We calculated the work function and density of states near the Fermi level for 14 films that contain silicon with PBEsol in GPAW 26.7.0. The results are given in the table.

```
crystal          crystal structure                    film  work function (eV)  DOS within 0.2 eV of the Fermi level (states/eV per atom)
Si3GeC2(100)                 I-4m2                   8.1 Å                 4.6                                                       0.19
Li2Si(11-20)                  R-3m                   8.6 Å                 3.3                                                       0.21
NiSi2(110)                fluorite                  11.5 Å                 4.7                                                       0.26
PdPtSi(100)                   C2/m                  13.1 Å                 4.8                                                       0.28
PdPtSiGe(001)               P2_1/m                  18.2 Å                 4.6                                                       0.28
NiSi(001)                    P2_13                   6.7 Å                 4.7                                                       0.38
WMoSi4(110)                   Imma                   5.9 Å                 4.9                                                       0.46
CoNiSi4(100)                  Pmmn                   5.7 Å                 5.0                                                       0.50
TiTaNi2Si4(100)                  –  8 Å, Ta at the surface                 4.5                                                       0.51
V2Mo3Si10(100)                   –   8 Å, V at the surface                 4.7                                                       0.61
ZrTiSi2(100)                     –  7 Å, Ti at the surface                 3.8                                                       0.61
AlIr2Si2(10-10)              P-3m1                   3.6 Å                 5.0                                                       0.74
TiCoNiSi2(100)               I-4m2                   7.1 Å                 4.5                                                       0.85
HfVSi(100)                  P4/nmm                   7.2 Å                 4.2                                                       0.93
```

At one end of the range stood HfVSi(100), with a density of states near the Fermi level of 0.93 states/eV per atom, the highest density of states near the Fermi level in the table. At the other end stood Si3GeC2(100), with 0.19 states/eV per atom. Sorting the crystals by density of states near the Fermi level left their work function values in no recognisable order. The 3 crystals that contain titanium had a mean density of states near the Fermi level of 0.66 states/eV per atom, against 0.44 states/eV per atom for the rest.